### Films that contain carbon and their calculated work function and density of states near the Fermi level

The table below lists the work function and density of states near the Fermi level of 15 films that contain carbon, all calculated with PW91 in VASP. Before these calculations, the structures were relaxed with a different method, PBE.

| crystal | crystal structure | film | work function (eV) | DOS within 0.2 eV of the Fermi level (states/eV per atom) |
|---|---|---|---|---|
| Co2SeC(100) | Pmn2_1 | 7.0 Å | 5.215 | 0.6 |
| W3P2C(100) | – | 9 Å, C at the surface | 5.037 | 0.6 |
| Si5C(11-20) | P3m1 | 7.2 Å | 4.908 | 0.2 |
| Si2GeC(11-20) | P3m1 | 10.4 Å | 4.349 | 0.2 |
| TaNbC2(11-20) | P-6m2 | 9.3 Å | 4.199 | 0.7 |
| Fe3C(100) | – | 8 Å, Fe at the surface | 4.194 | 1.0 |
| WMoC(11-20) | R3m | 7.5 Å | 4.190 | 0.7 |
| TiVC2(10-10) | R-3m | 5.2 Å | 4.118 | 0.6 |
| Zr3Ti2C5(010) | C2/m | 9.2 Å | 4.045 | 0.2 |
| NbC(110) | zinc blende | 5.1 Å | 3.959 | 0.6 |
| TiMoC2(10-10) | R-3m | 3.5 Å | 3.909 | 0.6 |
| Ti2SiC(100) | Pmn2_1 | 8.9 Å | 3.890 | 0.4 |
| ZrHf2C3(10-10) | P-3m1 | 11.4 Å | 3.859 | 0.5 |
| ZrTaC2(110) | P4/mmm | 9.2 Å | 3.484 | 0.2 |
| Ti2C(11-20) | R-3m | 7.7 Å | 3.140 | 1.1 |

Of the crystals listed, Co2SeC(100) has the largest work function, 5.215 eV, and Ti2C(11-20) the smallest, 3.140 eV. The work function does not follow the density of states near the Fermi level in any recognisable way here. The 5 crystals that contain titanium have a mean work function of 3.820 eV, compared with 4.339 eV for the rest.